For 13 crystals of two elements, the table gives the Debye temperature, volume per atom, bulk modulus and maximum zone-centre phonon frequency without LO shift as calculated with PBEsol in GPAW 26.7.0.

\begin{tabular}{lrrrrr}
\hline
crystal & structure & elastic Debye temperature (K) & volume per atom (Å³) & bulk modulus (GPa) & max. phonon at Γ, no LO shift (cm⁻¹) \\
\hline
RuP2 & Pnnm & 653.87 & 14.3 & 207.4 & 508.89 \\
ReGe2 & I4/mmm & 377.64 & 14.7 & 191.4 & 261.23 \\
OsSe2 & Pnnm & 384.12 & 18.2 & 162.2 & 308.89 \\
YNi2 & cubic Laves & 361.83 & 14.7 & 134.5 & 267.91 \\
CdF2 & fluorite & 312.79 & 13.0 & 110.1 & 303.66 \\
Al3Ag & Cu3Au type & 289.40 & 16.5 & 91.8 & 286.68 \\
ZnS & P6\_3mc & 355.24 & 19.2 & 79.6 & 339.81 \\
SiGe11 & Cm & 365.05 & 22.7 & 70.7 & 385.58 \\
MgSe & zinc blende & 241.41 & 26.1 & 48.0 & 271.01 \\
SrHg & CsCl type & 158.76 & 30.4 & 33.1 & 91.35 \\
InSe & Pnnm & 197.88 & 25.3 & 32.7 & 224.68 \\
SrBr2 & fluorite & 171.99 & 32.6 & 31.7 & 112.90 \\
Li3Cu & Cu3Au type & 309.99 & 15.0 & 27.9 & 427.55 \\
\hline
\end{tabular}

The table places RuP2 at one end of the maximum zone-centre phonon frequency without LO shift range, with 508.89 cm⁻¹, and SrHg at the other, with 91.35 cm⁻¹. As a rule, where the Debye temperature is higher, the maximum zone-centre phonon frequency without LO shift is higher too. Compare ReGe2 with Li3Cu: ReGe2 has the higher Debye temperature, 377.64 K against 309.99 K, while its maximum zone-centre phonon frequency without LO shift of 261.23 cm⁻¹ is lower than the 427.55 cm⁻¹ of Li3Cu.